### Point defects in crystals that contain tantalum compared by change in volume per atom, distance to the site's neighbours and maximum gap near the Fermi level

The table below lists the calculated change in volume per atom, distance to the site's neighbours and maximum gap near the Fermi level of 15 point defects in crystals that contain tantalum. All values were obtained with r2SCAN+D3(BJ) in the unnamed plane-wave code.

| crystal | crystal structure | defect | change in volume (%) | mean distance to neighbours (Å) | max. gap near the Fermi level (eV) |
|---|---|---|---|---|---|
| Ba3SrTa2O9 | P6_3/m | S-doped, cell of 30 atoms | 1.8 | 2.6595 | 3.368 |
| TaBiO4 | P-1 | P-doped, cell of 24 atoms | 5.3 | 2.5117 | 1.143 |
| K3Ta2NbO9 | P4/mmm | Cl-doped, cell of 60 atoms | 2.0 | 2.4042 | 2.140 |
| TaGaO4 | P2/c | 12.5% S | 10.6 | 2.3986 | 2.240 |
| Li7TaO6 | R3 | Se-doped, cell of 56 atoms | 4.4 | 2.3736 | 3.857 |
| K2TaSbO6 | Fm-3m | Cl-doped, cell of 40 atoms | 5.3 | 2.3003 | 2.469 |
| Ta2VO6 | P4_2/mnm | F-doped, cell of 36 atoms | 0.4 | 2.1875 | 0.288 |
| Ba2LaTaO6 | R-3 | Zr-doped, cell of 40 atoms | 0.8 | 2.0879 | 4.112 |
| ScTaO4 | P2/c | 25% Hf | 1.6 | 2.0827 | 4.521 |
| CaTa4O11 | P6_322 | Hf-doped, cell of 32 atoms | 1.9 | 2.0671 | 3.332 |
| K3TaO8 | I-42m | Nb-doped, cell of 48 atoms | 0.0 | 2.0282 | 3.507 |
| MgTa2O6 | Pmn2_1 | N-doped, cell of 36 atoms | 0.6 | 2.0109 | 1.480 |
| Ba2ScTaO6 | P4/mmm | N-doped, cell of 40 atoms | 0.4 | 1.9839 | 1.365 |
| LiTaO3 | R3c | V-doped, cell of 70 atoms | −0.7 | 1.9154 | 3.149 |
| Ta2O5 | Cmmm | Si-doped, cell of 28 atoms | 2.7 | 1.7085 | 1.977 |

Of all the entries, ScTaO4 with 25% Hf shows the largest maximum gap near the Fermi level and F-doped Ta2VO6 the smallest: 4.521 eV against 0.288 eV. No consistent connection between change in volume per atom and maximum gap near the Fermi level can be read from these values.